The table below holds the substitution energy and density of states near the Fermi level of 9 point defects in crystals that contain niobium. All values were calculated with PBEsol in GPAW.

| crystal | crystal structure | defect | substitution energy (eV) | DOS within 0.4 eV of the Fermi level (states/eV per atom) |
|---|---|---|---|---|
| NbAlRu2 | Heusler | Ta-doped, cell of 32 atoms | -0.285 | 0.12 |
| Ta4NbC5 | R-3m | Si-doped, cell of 40 atoms | 3.659 | 0.32 |
| NbMoB4 | P6/mmm | Hf-doped, cell of 24 atoms | -0.773 | 0.37 |
| Ta2Nb2C3 | R3m | Zr-doped, cell of 28 atoms | -0.201 | 0.38 |
| TiNbInC | P-6m2 | Pb-doped, cell of 32 atoms | 0.611 | 0.40 |
| Ti5NbN6 | P-3m1 | Zr-doped, cell of 48 atoms | -1.206 | 0.41 |
| Nb2CN | Amm2 | B-doped, cell of 24 atoms | 0.143 | 0.42 |
| Nb3Al5 | Pmmm | In-doped, cell of 32 atoms | 0.765 | 0.53 |
| TaNbC2 | Pmm2 | P-doped, cell of 32 atoms | -0.454 | 0.70 |

No evident pattern links the density of states near the Fermi level to the substitution energy among these crystals. Of the crystals listed, P-doped TaNbC2 has the highest density of states near the Fermi level, at 0.70 states/eV per atom, and Ta-doped NbAlRu2 the lowest density of states near the Fermi level, at 0.12 states/eV per atom.